This table covers 8 crystals of space group I4/mmm. The columns give densities of states near the Fermi level, calculated with WC using FLEUR. Structure relaxation was done separately, with r2SCAN. No calculation was needed for the mean atomic mass. The formula gives it.

| crystal | DOS within 0.2 eV of the Fermi level (states/eV per atom) | mean atomic mass (u) |
|---|---|---|
| Hf2TaC3 | 0.22 | 95.66 |
| Cu8Pt | 0.30 | 78.16 |
| Ni2PdSi6 | 0.32 | 43.59 |
| InNiSn | 0.41 | 97.41 |
| In4Au | 0.42 | 131.25 |
| YRh2Ge2 | 0.49 | 88.00 |
| NiAgSn | 0.66 | 95.09 |
| Cr2Al | 0.85 | 43.66 |

Between the density of states near the Fermi level and the mean atomic mass, this table shows no clear connection. The highest density of states near the Fermi level belongs to Cr2Al. The lowest belongs to Hf2TaC3.